# Crystals of four elements: shear modulus, density and longitudinal speed of sound

I calculated the shear modulus, density and longitudinal speed of sound of 13 crystals of four elements with PET-OMat-S in UPET, and the table below lists the results.

| crystal | shear modulus (GPa) | density (g/cm³) | longitudinal speed of sound (km/s) |
|---|---|---|---|
| NiIrSiGe (Pmc2_1) | 72.0 | 10.40 | 5.05 |
| Al4InP4N (R3m) | 30.0 | 3.04 | 6.35 |
| Ni3Sn2BiSb (Pm) | 36.8 | 9.23 | 3.89 |
| CsLiAu2S2 (C2/m) | 4.8 | 5.07 | 1.78 |
| TiAlCoRh (Pmmm) | 65.0 | 7.29 | 5.97 |
| Cr4CdCoO8 (F-43m) | 70.0 | 5.24 | 6.95 |
| Y3Sc2GaN6 (P3m1) | 81.0 | 5.51 | 7.09 |
| CdHgTeS (P2) | 13.1 | 6.93 | 2.57 |
| Sr2VSbO6 (Pm) | 32.3 | 4.55 | 4.99 |
| Al2GaIn2P5 (Cm) | 40.4 | 3.68 | 5.82 |
| ZnSiSbAs (I2_12_12_1) | 34.7 | 4.78 | 4.63 |
| Zr7HfC6N2 (C2/m) | 162.1 | 7.45 | 7.67 |
| VMoSi2Ge2 (Aem2) | 124.8 | 6.80 | 6.95 |

Zr7HfC6N2 has the highest longitudinal speed of sound in the table, 7.67 km/s, and CsLiAu2S2 the lowest, 1.78 km/s. I see the shear modulus and the longitudinal speed of sound rising together in most cases: a crystal with a higher shear modulus usually has a higher longitudinal speed of sound.

NiIrSiGe does not fit this: its shear modulus is higher than that of Al4InP4N (72.0 GPa against 30.0 GPa), yet its longitudinal speed of sound is lower (5.05 km/s against 6.35 km/s). I get a mean longitudinal speed of sound of 7.04 km/s for the 3 crystals that contain nitrogen and 4.86 km/s for the remaining ones. I cannot tell from these calculations whether every one of these crystals can be made. Some are known only on paper.